None of the values below were measured. The formation energy, density and mean nearest-neighbour distance of these 14 crystals of space group Amm2 were calculated with PET-OMAD-S in UPET 0.3.1. Unlike the other columns, the mean atomic mass needs no calculation, since the formula alone fixes it.

| crystal | formation energy (eV/atom) | density (g/cm³) | mean atomic mass (u) | mean nearest-neighbour distance (Å) |
|---|---|---|---|---|
| LiBC5 | −0.14 | 2.041 | 11.11 | 1.58 |
| Ga2B2SbN3 | −0.06 | 3.068 | 40.61 | 1.66 |
| TiSi3C4 | −0.12 | 3.391 | 22.52 | 1.91 |
| Li5PS4Cl2 | −1.26 | 2.030 | 22.07 | 2.22 |
| ZrHf3CN3 | −1.77 | 12.090 | 85.09 | 2.25 |
| CdGeP2 | 0.02 | 4.529 | 61.75 | 2.37 |
| Si5Sn3 | 0.14 | 4.144 | 62.07 | 2.47 |
| Al5In3As8 | −0.33 | 4.525 | 67.42 | 2.49 |
| Zr2HfTiSi8 | −0.71 | 5.609 | 52.79 | 2.54 |
| Sc3Cu2AuSi3 | −0.77 | 6.392 | 60.35 | 2.54 |
| Ga2In2SbAs3 | −0.18 | 5.519 | 89.45 | 2.54 |
| CdCu4HgSn2Te8 | −0.13 | 6.396 | 114.09 | 2.62 |
| Lu3InPt3Sn2 | −1.04 | 13.252 | 162.49 | 2.81 |
| Pb5TeSe2S2 | −0.48 | 8.063 | 138.57 | 2.95 |

Pb5TeSe2S2 tops the list for mean nearest-neighbour distance with 2.95 Å, while LiBC5 comes last with 1.58 Å. Where the mean atomic mass is higher, the mean nearest-neighbour distance is mostly larger too. Not every pair fits. With a mean atomic mass of 85.09 u, ZrHf3CN3 is ahead of Zr2HfTiSi8 at 52.79 u, but its mean nearest-neighbour distance of 2.25 Å is smaller than the 2.54 Å of Zr2HfTiSi8.